**Table of volumes per atom for a set of crystals of space group P1 that contain nitrogen**

For this screening we calculated the volumes per atom of 6 crystals of space group P1 that contain nitrogen using r2SCAN as implemented in VASP, and the results are collected in the table. Mean atomic masses are included for reference. They come from the formulas, not from the calculations.

| crystal | mean atomic mass (u) | volume per atom (Å³) |
|---|---|---|
| PbHNO4 | 41 | 14 |
| Al2InN3 | 35 | 12 |
| AlN | 20 | 10 |
| Ga3AlN4 | 37 | 11 |
| ScAl3N4 | 23 | 11 |
| N | 14 | 29 |

Among these crystals, N has the largest volume per atom, at 29 Å³, while AlN has the smallest volume per atom, at 10 Å³. We see no clear connection between the volume per atom and the mean atomic mass across these crystals.